## Computed lattice parameter a, lattice parameter b and density for crystals of space group Fmm2 that contain phosphorus

Listed below are 11 crystals of space group Fmm2 that contain phosphorus with their lattice parameter a, lattice parameter b and density, all calculated with SevenNet-l3i5 using SevenNet 0.13.0.

```
crystal      a (Å)    b (Å)  density (g/cm³)
Al3InAs2P2  8.0754   8.1086            3.608
Ga3InSb2P2  8.3610   8.4623            4.945
Al2In2AsP3  8.1510   8.1739            3.862
Al2GaIn5P8  8.1828   8.1842            4.038
AlIn3As2P2  8.4423   8.4204            4.565
Al2Ga2As3P  8.0500   8.0309            4.075
Al2Ga2PN3   6.6349   6.7116            4.252
Al2In2As3P  8.3403   8.3402            4.357
Al2Ga2AsP3  7.8657   7.8653            3.499
Al4P2TeSe   6.2146  10.1005            3.570
GaIn3Sb2P2  8.6658   8.7677            5.047
```

Among these crystals, the lattice parameter a is largest for GaIn3Sb2P2 (8.6658 Å) and smallest for Al4P2TeSe (6.2146 Å). A higher density mostly goes with a larger lattice parameter a in this table. Compared with Al3InAs2P2, Al2Ga2PN3 goes against the tendency. Its density is higher (4.252 g/cm³ against 3.608 g/cm³), but its lattice parameter a is smaller (6.6349 Å against 8.0754 Å). Al3InAs2P2 and Al4P2TeSe have nearly the same density (3.608 g/cm³ and 3.570 g/cm³) but clearly different lattice parameters a (8.0754 Å and 6.2146 Å).